## Change in volume per atom, distance to the site's neighbours, gap between filled and empty levels and substitution energy in point defects in crystals that contain calcium

For 11 point defects in crystals that contain calcium, change in volume per atom, distance to the site's neighbours, gap between filled and empty levels and substitution energy were calculated with PBE, using Quantum ESPRESSO. The table gives the results.

| crystal | crystal structure | defect | change in volume (%) | mean distance to neighbours (Å) | gap between filled and empty levels (eV) | substitution energy (eV) |
|---|---|---|---|---|---|---|
| CaAlF5 | C2/c | Pb-doped, cell of 28 atoms | 7.343 | 2.238 | 0.131 | 7.09 |
| CaMgF4 | Cmmm | Li-doped, cell of 24 atoms | 2.426 | 2.340 | 0.000 | 5.20 |
| CaF2 | fluorite | O-doped, cell of 24 atoms | 0.585 | 2.404 | 0.000 | 4.55 |
| Ca2HN | P-3m1 | C-doped, cell of 36 atoms | 1.433 | 2.471 | 0.414 | 3.91 |
| CaSnO3 | cubic perovskite | K-doped, cell of 40 atoms | 0.648 | 3.010 | 0.000 | 3.23 |
| Ca3PbF8 | Cmmm | Cl-doped, cell of 24 atoms | 6.765 | 2.909 | 4.940 | 2.95 |
| Na2CaOF2 | P4/mmm | Ag-doped, cell of 24 atoms | -0.132 | 2.385 | 2.234 | 2.10 |
| CaTi2PbO6 | P4mm | In-doped, cell of 40 atoms | -0.148 | 2.606 | 0.242 | 1.06 |
| Ca2WMoO8 | I-4 | Y-doped, cell of 24 atoms | -2.173 | 2.395 | 0.000 | -0.11 |
| BaCaTi2O6 | Pmm2 | Sr-doped, cell of 40 atoms | -0.963 | 2.613 | 2.048 | -0.12 |
| Ca2NCl | P-3m1 | O-doped, cell of 36 atoms | -0.592 | 2.471 | 0.000 | -2.60 |

Sorting by change in volume per atom brings out a trend. A larger change in volume per atom generally means a higher substitution energy. Cl-doped Ca3PbF8 and O-doped CaF2 go against this. Cl-doped Ca3PbF8 has the larger change in volume per atom (6.765 % against 0.585 %), yet its substitution energy is lower: 2.95 eV against 4.55 eV.